### Table of computed maximum atomic spin moment, formation energy and volume per atom for crystals that contain lanthanum

We compute the maximum atomic spin moment, formation energy and volume per atom of 9 crystals that contain lanthanum with PBE+U, using VASP 6.6.1, and collect the results in the table below. We derive the mean atomic mass from each formula, independently of the calculations.

| crystal | structure | max. spin moment of an atom (μB) | formation energy (eV/atom) | volume per atom (Å³) | mean atomic mass (u) |
|---|---|---|---|---|---|
| La2FeNiO6 | P2_1/c | 4.07 | −2.68 | 12.2 | 48.8 |
| SrLa3VO8 | Cmcm | 0.00 | −3.50 | 16.6 | 52.6 |
| LaV5O12 | R-3m | 1.09 | −2.44 | 13.0 | 32.5 |
| Sr3LaMn2O8 | Amm2 | 3.59 | −2.90 | 13.7 | 45.7 |
| La2MnCoO6 | P2_1/c | 3.29 | −2.86 | 12.2 | 48.8 |
| La2VCrO6 | P2_1/c | 2.87 | −3.24 | 12.4 | 47.7 |
| Sr4LaMn5O15 | C2/m | 3.31 | −2.59 | 11.7 | 40.2 |
| BaLaVO4 | I4mm | 1.83 | −3.18 | 14.8 | 55.9 |
| SrLa2CoO5 | I4/mcm | 2.59 | −3.08 | 15.1 | 56.0 |

A larger volume per atom mostly goes with a smaller maximum atomic spin moment in this set. The trend does not hold for Sr3LaMn2O8 and La2MnCoO6. Although the volume per atom of Sr3LaMn2O8 is larger (13.7 Å³ against 12.2 Å³), its maximum atomic spin moment is larger (3.59 μB against 3.29 μB).